**Calculated volume per atom and density of crystals of three elements**

We used the unnamed code with PBE to calculate the volume per atom and density of 18 crystals of three elements. The table shows the values. The mean atomic mass is not a calculated result. It follows from the formula.

```json
[
  {"crystal": "ScAl3F (P4_2/mcm)", "mean atomic mass (u)": 29, "volume per atom (Å³)": 28.68, "density (g/cm³)": 1.678},
  {"crystal": "MnSnS4 (F-43m)", "mean atomic mass (u)": 50, "volume per atom (Å³)": 19.26, "density (g/cm³)": 4.339},
  {"crystal": "ZrNb2C3 (P-3m1)", "mean atomic mass (u)": 52, "volume per atom (Å³)": 11.81, "density (g/cm³)": 7.336},
  {"crystal": "LaScF2 (P4/mmm)", "mean atomic mass (u)": 55, "volume per atom (Å³)": 17.42, "density (g/cm³)": 5.288},
  {"crystal": "FeCo3Ge4 (C2/m)", "mean atomic mass (u)": 65, "volume per atom (Å³)": 13.58, "density (g/cm³)": 7.998},
  {"crystal": "Co3NiGe4 (R3)", "mean atomic mass (u)": 66, "volume per atom (Å³)": 12.61, "density (g/cm³)": 8.659},
  {"crystal": "CeHf3O8 (P4/mmm)", "mean atomic mass (u)": 67, "volume per atom (Å³)": 11.65, "density (g/cm³)": 9.548},
  {"crystal": "K3OsAs (P4mm)", "mean atomic mass (u)": 76, "volume per atom (Å³)": 51.62, "density (g/cm³)": 2.461},
  {"crystal": "Sr2HfO2 (P4/mmm)", "mean atomic mass (u)": 77, "volume per atom (Å³)": 27.85, "density (g/cm³)": 4.600},
  {"crystal": "Al2Ga3Sb3 (R-3m)", "mean atomic mass (u)": 79, "volume per atom (Å³)": 27.70, "density (g/cm³)": 4.708},
  {"crystal": "Cu2BiS2 (I4/mmm)", "mean atomic mass (u)": 80, "volume per atom (Å³)": 18.14, "density (g/cm³)": 7.326},
  {"crystal": "Na3SbTe3 (P2_13)", "mean atomic mass (u)": 82, "volume per atom (Å³)": 32.38, "density (g/cm³)": 4.202},
  {"crystal": "Ga2Cd3O (P4/mmm)", "mean atomic mass (u)": 82, "volume per atom (Å³)": 35.39, "density (g/cm³)": 3.853},
  {"crystal": "ZrPd3Ge2 (P6/mmm)", "mean atomic mass (u)": 93, "volume per atom (Å³)": 32.10, "density (g/cm³)": 4.791},
  {"crystal": "Nb2WSe5 (Cmcm)", "mean atomic mass (u)": 96, "volume per atom (Å³)": 25.93, "density (g/cm³)": 6.121},
  {"crystal": "HfMoSe4 (F-43m)", "mean atomic mass (u)": 98, "volume per atom (Å³)": 19.81, "density (g/cm³)": 8.247},
  {"crystal": "Cu4Bi2S (P-3m1)", "mean atomic mass (u)": 101, "volume per atom (Å³)": 19.17, "density (g/cm³)": 8.712},
  {"crystal": "MgCdTe3 (P6/mmm)", "mean atomic mass (u)": 104, "volume per atom (Å³)": 39.34, "density (g/cm³)": 4.386}
]
```

CeHf3O8 has the highest density, at 9.548 g/cm³, and ScAl3F the lowest, at 1.678 g/cm³. In general, a larger volume per atom goes with a lower density, with some exceptions. The tendency does not hold for ZrPd3Ge2 and MnSnS4. Although the volume per atom of ZrPd3Ge2 is larger (32.10 Å³ against 19.26 Å³), its density is higher (4.791 g/cm³ against 4.339 g/cm³). Density is the mean atomic mass divided by the volume per atom. For ZrPd3Ge2, the mean atomic mass of 93 u is above the 50 u of MnSnS4. This more than offsets its larger volume per atom, so ZrPd3Ge2 is the denser crystal. HfMoSe4 and LaScF2 are also an exception. HfMoSe4 has the larger volume per atom (19.81 Å³ against 17.42 Å³), yet its density is higher (8.247 g/cm³ against 5.288 g/cm³). HfMoSe4 has a larger volume per atom than LaScF2 but is still denser. The reason is the mass of its atoms. Their mean mass is 98 u, compared with 55 u for LaScF2. The volume per atom of MnSnS4 (19.26 Å³) is close to that of Cu4Bi2S (19.17 Å³). The density, however, is 4.339 g/cm³ for MnSnS4 and 8.712 g/cm³ for Cu4Bi2S. Crystals that contain hafnium (3 of them) have a mean density of 7.465 g/cm³, compared with 5.457 g/cm³ for the others.